### Change in volume per atom and distance to the site's neighbours for a set of point defects in crystals that contain gallium

In MACE, we ran MACE-MPA-0 calculations on 8 point defects in crystals that contain gallium. The table holds the resulting change in volume per atom and distance to the site's neighbours.

```
crystal     crystal structure                     defect  change in volume (%)  mean distance to neighbours (Å)
GaSb              zinc blende                     25% Si                  -1.4                            2.639
Al2GaIn2N5                R3m  O-doped, cell of 30 atoms                   1.2                            2.151
Al4Ga4AsP7               P3m1                   4.76% Ge                   0.6                            2.425
GaAl3As4                   Pm                   16.7% Ge                  -0.1                            2.513
AlGa2N3                  Imm2                     25% Sn                   7.2                            2.120
Ga2InN3                  P3m1  P-doped, cell of 36 atoms                   3.9                            2.273
Ga2HgSe4                  I-4                     25% Ti                   1.1                            2.446
AlGaO3                    R3c                    16.7% F                   8.6                            2.247
```

The distance to the site's neighbours and the change in volume per atom tend to move in opposite directions in this table, although not every pair of crystals follows the pattern. Not every pair fits. Take P-doped Ga2InN3 (distance to the site's neighbours 2.273 Å, change in volume per atom 3.9 %) and O-doped Al2GaIn2N5 (distance to the site's neighbours 2.151 Å, change in volume per atom 1.2 %): P-doped Ga2InN3 has the larger distance to the site's neighbours, yet its change in volume per atom is larger. If you split the table into the 3 crystals that contain nitrogen and the rest, the mean distance to the site's neighbours is 2.181 Å for the first group and 2.454 Å for the second.